Crystals that contain rubidium and their band gap, effective hole mass and mean nearest-neighbour distance

The following table gives the band gap, effective hole mass and mean nearest-neighbour distance of 7 crystals that contain rubidium, as calculated with LDA in VASP. The mean atomic mass required no calculation of the crystal and was obtained from the formula alone.

```
crystal      structure  band gap (eV)  hole mass (mₑ)  mean atomic mass (u)  mean nearest-neighbour distance (Å)
Rb2Te         P6_3/mmc           1.43             0.4                 99.51                               3.5455
RbKPb2O3          R-3m           1.37             0.3                 83.85                               2.3796
RbKSn2O3          R-3m           0.82             0.2                 58.57                               2.2933
Rb2CaCdCl6      P4/mmm           3.73             1.6                 53.61                               2.7716
Rb2KTaNb2O9       P3m1           1.92             1.4                 48.05                               2.0981
RbNa5S6           Amm2           0.67             1.2                 32.73                               2.4872
RbKH4N2             Pm           2.10             1.4                 19.58                               1.4652
```

The effective hole mass ranged from 0.2 mₑ for RbKSn2O3 to 1.6 mₑ for Rb2CaCdCl6. The effective hole mass and the band gap tended to rise together: where the effective hole mass was larger, the band gap was usually larger as well.

This did not hold for RbNa5S6 and RbKPb2O3. The effective hole mass of RbNa5S6, 1.2 mₑ, exceeded that of RbKPb2O3, 0.3 mₑ, but the band gap of RbNa5S6 was smaller, at 0.67 eV against 1.37 eV. Among the crystals in the table, 3 contain oxygen. Their mean effective hole mass was 0.6 mₑ, while that of the others was 1.1 mₑ. With LDA, computed band gaps typically fall below the measured values.